**Results on effective hole mass, effective electron mass and minimum direct gap for crystals of two elements**

The table below lists the effective hole mass, effective electron mass and minimum direct gap of 20 crystals of two elements, as calculated with GLLB-SC in GPAW. Before the present calculations, PBE had been used to relax the crystal structures. It should be stated that the mean atomic mass follows from the formula alone and is not a calculated quantity.

```
crystal    structure  mean atomic mass (u)  hole mass (mₑ)  electron mass (mₑ)  minimum direct gap (eV)
HgSe          P3_221                   140             3.0                0.60                     2.05
RbF        rock salt                    52             3.4                0.54                    11.37
Y2O3            R-3c                    45             2.5                0.50                     8.26
SiO2          rutile                    20             1.6                0.44                     8.23
Al2O3           R-3c                    20             1.1                0.42                     9.24
MgO        rock salt                    20             0.8                0.41                     7.92
AlN      zinc blende                    20             0.7                0.41                     6.22
Si3N4         P6_3/m                    20             1.1                0.41                     7.28
WO3           P6/mmm                    58             1.9                0.40                     2.75
Li3Sb          Fm-3m                    36             0.3                0.36                     3.32
AlN         P6_3/mmc                    20             0.5                0.33                     5.12
AlAs     zinc blende                    51             0.3                0.33                     3.13
SiC      zinc blende                    20             0.3                0.31                     5.60
Li3Bi       P6_3/mmc                    57             0.3                0.30                     1.61
AgCl       rock salt                    72             0.8                0.29                     4.16
MgTe       rock salt                    76             0.4                0.26                     3.50
AgBr       rock salt                    94             0.6                0.21                     3.24
AlSb        wurtzite                    74             0.3                0.17                     1.84
ZnSe        wurtzite                    72             0.3                0.12                     2.16
ZnTe          P6_3mc                    96             0.2                0.09                     1.76
```

In general, the larger the effective hole mass, the larger the effective electron mass, with some exceptions. The comparison of AgBr with Li3Sb runs against this tendency. Although the effective hole mass of AgBr is larger, at 0.6 mₑ compared with 0.3 mₑ, its effective electron mass of 0.21 mₑ is smaller than the 0.36 mₑ of Li3Sb. A distinction can be drawn between the 5 crystals that contain oxygen, with a mean effective electron mass of 0.43 mₑ, and the rest, with 0.32 mₑ. Among all entries, the effective electron mass is largest for HgSe, with 0.60 mₑ, and smallest for ZnTe, with 0.09 mₑ.